Computed values of net spin moment per atom and mean nearest-neighbour distance: films with (100) faces that contain oxygen

Calculations with PBE in VASP 6.6.1 gave the net spin moment per atom and mean nearest-neighbour distance shown here for 10 films with (100) faces that contain oxygen.

| crystal | crystal structure | film | net moment per atom (μB) | mean nearest-neighbour distance (Å) |
|---|---|---|---|---|
| LiMnAsO4(100) | I-4 | 10.0 Å | 0.7 | 1.7891 |
| VO2(100) | rutile | 4.6 Å | 0.3 | 1.8027 |
| TiVO4(100) | I-4m2 | 7.5 Å | 0.1 | 1.8360 |
| LiNiO2(100) | C2/m | 4.8 Å | 0.2 | 1.8465 |
| NbVO4(100) | Imm2 | 8.0 Å | 0.3 | 1.8538 |
| CrO2(100) | P4_2/mnm | 11.1 Å | 0.7 | 1.8572 |
| TiWO4(100) | Imm2 | 6.0 Å | 0.1 | 1.8584 |
| CrMoO4(100) | Cmmm | 13.0 Å | 0.5 | 1.8908 |
| TaCrO4(100) | Cmmm | 6.5 Å | 0.5 | 1.8934 |
| V3Mn3S2O10(100) | – | 10 Å, S at the surface | 0.7 | 1.9215 |

The data give no consistent trend of mean nearest-neighbour distance with net spin moment per atom. Across the table, the mean nearest-neighbour distance ranges from 1.7891 Å for LiMnAsO4(100) to 1.9215 Å for V3Mn3S2O10(100).